Computed values of elastic constant C13, c-axis product of resistivity and mean free path and Poisson's ratio for crystals of space group P4/mmm

The table lists the elastic constant C13, c-axis product of resistivity and mean free path and Poisson's ratio of 11 crystals of space group P4/mmm, all calculated with PBEsol in the unnamed code.

\begin{tabular}{lrrr}
\hline
crystal & C13 (GPa) & c-axis product of resistivity and mean free path (×10⁻¹⁶ Ω m²) & Poisson's ratio \\
\hline
NiRu & 228.9 & 4.4 & 0.30 \\
TiGaRu2 & 171.0 & 7.8 & 0.31 \\
Zr2Hf2C & 97.6 & 10.9 & 0.30 \\
Ta2NbRu3 & 199.7 & 11.8 & 0.35 \\
HfVGe2 & 33.0 & 12.0 & 0.39 \\
NbAl2Ru3 & 149.2 & 12.1 & 0.29 \\
ZrVSi2 & 35.2 & 12.4 & 0.37 \\
Ti3Cu2W & 131.3 & 13.1 & 0.35 \\
Ti2AlMo & 99.7 & 15.9 & 0.31 \\
Sc3AlCu2 & 75.9 & 18.7 & 0.28 \\
AlGaIr2 & 223.2 & 20.9 & 0.38 \\
\hline
\end{tabular}

The elastic constant C13 ranged from 33.0 GPa for HfVGe2 to 228.9 GPa for NiRu. Sorting the crystals by c-axis product of resistivity and mean free path did not bring the elastic constants C13 into any clear order. A pair with nearly equal c-axis product of resistivity and mean free path was HfVGe2, at 12.0 ×10⁻¹⁶ Ω m², and NbAl2Ru3, at 12.1 ×10⁻¹⁶ Ω m². The elastic constant C13 was 33.0 GPa for the first and 149.2 GPa for the second. Splitting the table into the 4 crystals that contain ruthenium and the rest gave mean elastic constants C13 of 187.2 GPa and 99.4 GPa.